For 15 crystals of space group I4/mmm, we calculated the formation energies with PBEsol in GPAW 26.7.0, and the results are collected in the table below. Mean atomic masses were taken from the formulas and are not results of the calculations.

| crystal | formation energy (eV/atom) | mean atomic mass (u) |
|---|---|---|
| TiH2 | −0.594 | 16.6 |
| Li3Zn | −0.069 | 21.5 |
| CaN2 | −0.623 | 22.7 |
| ZrV3N4 | −1.234 | 37.5 |
| LiCu2P2 | −0.356 | 39.2 |
| HfV2CN2 | −0.960 | 53.4 |
| Si2Sn | 0.297 | 58.3 |
| NaGa4 | −0.143 | 60.4 |
| Mn3Sn | 0.068 | 70.9 |
| Lu2HgO4 | −1.774 | 87.8 |
| Sn3Se2S | −0.440 | 91.0 |
| Hf6TaWC8 | −0.821 | 95.7 |
| BaRh2Ge2 | −0.761 | 97.7 |
| SnPb2Se3 | −0.500 | 128.3 |
| Pb3TeSe2 | −0.453 | 151.2 |

No clear relation between mean atomic mass and formation energy is apparent in this table. For the 4 entries that contain tin, the mean formation energy is −0.144 eV/atom, against −0.708 eV/atom for the others.